## Change in volume per atom, distance to the site's neighbours and density of states near the Fermi level of point defects in crystals that contain nitrogen

For 11 point defects in crystals that contain nitrogen, the change in volume per atom, distance to the site's neighbours and density of states near the Fermi level were calculated with PBEsol in VASP and are given in the table.

| crystal | crystal structure | defect | change in volume (%) | mean distance to neighbours (Å) | DOS within 0.4 eV of the Fermi level (states/eV per atom) |
|---|---|---|---|---|---|
| Ta2NbN3 | P3 | Hf-doped, cell of 36 atoms | 0.346 | 2.08 | 0.1 |
| ZrHfCN | P3m1 | Na-doped, cell of 36 atoms | 0.560 | 2.40 | 0.3 |
| Zr2Ti2C3N | R3m | 12.5% Nb | 0.561 | 2.22 | 0.2 |
| Zr2TaNbN4 | Pmm2 | Hf-doped, cell of 32 atoms | 0.565 | 2.22 | 0.3 |
| TaNbCN | P3m1 | 25% Zr | 1.693 | 2.26 | 0.4 |
| HfTi3N4 | Cmmm | 16.7% Zr, +1% biaxial strain in the (001) plane | 1.963 | 2.19 | 0.4 |
| B2PN | P3m1 | Te-doped, cell of 48 atoms | 2.109 | 2.08 | 0.1 |
| ZrHfTiN3 | P3m1 | Bi-doped, cell of 24 atoms | 5.445 | 2.34 | 0.4 |
| ZrTiVN3 | P3m1 | 16.7% Cl | 10.990 | 2.68 | 0.5 |
| Ta2Mo2CN3 | P3m1 | 25% Bi | 11.754 | 2.83 | 0.4 |
| ZrHf2Ti4N7 | I4mm | 14.3% Cl | 12.518 | 2.76 | 0.4 |

Crystals with a larger change in volume per atom tend to have a higher density of states near the Fermi level as well. Te-doped B2PN does not follow this tendency. Compared with Na-doped ZrHfCN, it has the larger change in volume per atom (2.109 % against 0.560 %), but the lower density of states near the Fermi level (0.1 states/eV per atom against 0.3 states/eV per atom).